### Electron affinity and minimum direct gap across films that contain oxygen

The table below lists 8 films that contain oxygen with their electron affinity and minimum direct gap, all calculated with WC in Quantum ESPRESSO. Before these calculations, the structures had been relaxed with PBEsol.

```
crystal	crystal structure	film	electron affinity (eV)	minimum direct gap (eV)
ZnO(10-10)	wurtzite	11.2 Å	4.98	0.861
SiO2(0001)	P3_221	9.1 Å	4.75	3.687
SiGeN2O(010)	Cm	8.9 Å	4.61	2.042
MgWO4(001)	P2/c	9.9 Å	3.97	3.359
MgZnO2(11-20)	P3m1	9.8 Å	3.69	2.072
Sc2O3(0001)	–	7 Å, O at the surface	3.61	4.991
Ba2PbO4(001)	I4/mmm	19.9 Å	2.69	1.486
HfO2(001)	rutile	8.0 Å	1.96	3.269
```

In this table the electron affinity and the minimum direct gap show no clear relation. Of all entries, Sc2O3(0001) has the largest minimum direct gap (4.991 eV), while the minimum direct gap of ZnO(10-10) is smallest (0.861 eV).